**Computed mean nearest-neighbour distance, minimum optical phonon frequency, maximum zone-centre phonon frequency without LO shift and elastic constant C13 for crystals of space group R3m**

The table below lists the mean nearest-neighbour distance, minimum optical phonon frequency, maximum zone-centre phonon frequency without LO shift and elastic constant C13 of 7 crystals of space group R3m, as calculated with optB88-vdW in CP2K.

```
crystal    mean nearest-neighbour distance (Å)  min. optical phonon at Γ (cm⁻¹)  max. phonon at Γ, no LO shift (cm⁻¹)  C13 (GPa)
GaInSe2                                 2.6088                             41.4                                 256.0         13
BiSbTe2Se                               3.0799                             40.6                                 162.1         19
LiAgCl2                                 2.4193                             32.6                                 357.9         24
Al2SbAs                                 2.5433                             62.1                                 345.9         27
ReSeS                                   2.4562                            159.6                                 351.8         32
InBSb2                                  2.4726                             38.4                                 487.0         32
B2PN                                    1.6996                            307.9                                 961.3         66
```

The elastic constant C13 ranges from 13 GPa for GaInSe2 to 66 GPa for B2PN. On the whole, maximum zone-centre phonon frequency without LO shift and elastic constant C13 move in the same direction across the table, although individual crystals depart from this. The comparison of GaInSe2 with BiSbTe2Se runs against this tendency. Although the maximum zone-centre phonon frequency without LO shift of GaInSe2 is higher, at 256.0 cm⁻¹ compared with 162.1 cm⁻¹, its elastic constant C13 of 13 GPa is lower than the 19 GPa of BiSbTe2Se.